### Computed ionisation energy and mean nearest-neighbour distance for sheets that contain sulfur

For 6 sheets that contain sulfur, we calculated the ionisation energy and mean nearest-neighbour distance with r2SCAN+D4, using VASP, and the results are collected in the table below.

| crystal | form | ionisation energy (eV) | mean nearest-neighbour distance (Å) |
|---|---|---|---|
| SiS2 | turned 180°, S over a deeper S | 6.71 | 2.301 |
| InS | single layer | 6.63 | 2.522 |
| Bi2S3 | turned 180°, S over S | 6.58 | 2.773 |
| GaInSeS | single layer | 6.25 | 2.496 |
| Sb2AsPS8 | single layer | 5.80 | 2.156 |
| Sb2S3 | 3 layers | 5.75 | 2.703 |

Sorting the crystals by mean nearest-neighbour distance brings no visible order to their ionisation energy. The values of the ionisation energy span from 5.75 eV, found for Sb2S3, to 6.71 eV, found for SiS2.